Density of states near the Fermi level and work function across films with (11-20) faces

Below are 13 films with (11-20) faces. For each one, the table gives density of states near the Fermi level and work function. The values come from optB88-vdW calculations in SIESTA 5.4.2. These calculations start from structures relaxed with PBEsol.

| crystal | crystal structure | film | DOS within 0.2 eV of the Fermi level (states/eV per atom) | work function (eV) |
|---|---|---|---|---|
| SrLa(11-20) | WC type | 5.8 Å | 1.655 | 1.63 |
| CaLa2Lu3(11-20) | – | 11 Å, Ca at the surface | 1.472 | 1.94 |
| LaLu(11-20) | – | 11 Å, La at the surface | 1.652 | 2.25 |
| La2Lu3Sc(11-20) | – | 11 Å, Sc at the surface | 1.853 | 2.59 |
| ScHfSi(11-20) | P6_3/mmc | 9.3 Å | 1.155 | 2.87 |
| Ti2AlC(11-20) | P6_3/mmc | 7.6 Å | 0.789 | 3.03 |
| BaGaAg2(11-20) | R-3m | 9.1 Å | 0.722 | 3.08 |
| SrZrBi2(11-20) | R-3m | 6.5 Å | 0.855 | 3.38 |
| HfNiSi4(11-20) | R-3m | 3.7 Å | 0.488 | 4.22 |
| NiCu(11-20) | WC type | 6.2 Å | 1.025 | 4.44 |
| Ba3Ni3Br4F14(11-20) | – | 11 Å, Br at the surface | 0.456 | 4.77 |
| Si2GeC(11-20) | P3m1 | 5.2 Å | 0.525 | 5.13 |
| Ba3Ni3Cl4F14(11-20) | – | 11 Å, Cl at the surface | 0.318 | 5.86 |

There is a tendency here. A larger work function mostly means a lower density of states near the Fermi level. Compare NiCu(11-20) with BaGaAg2(11-20). NiCu(11-20) has the larger work function: 4.44 eV against 3.08 eV. Its density of states near the Fermi level is higher, though: 1.025 states/eV per atom against 0.722 states/eV per atom. For the 4 crystals that contain lanthanum, the mean density of states near the Fermi level comes to 1.658 states/eV per atom. For all other crystals, it comes to 0.704 states/eV per atom. La2Lu3Sc(11-20) has the highest density of states near the Fermi level, at 1.853 states/eV per atom. Ba3Ni3Cl4F14(11-20) has the lowest, at 0.318 states/eV per atom.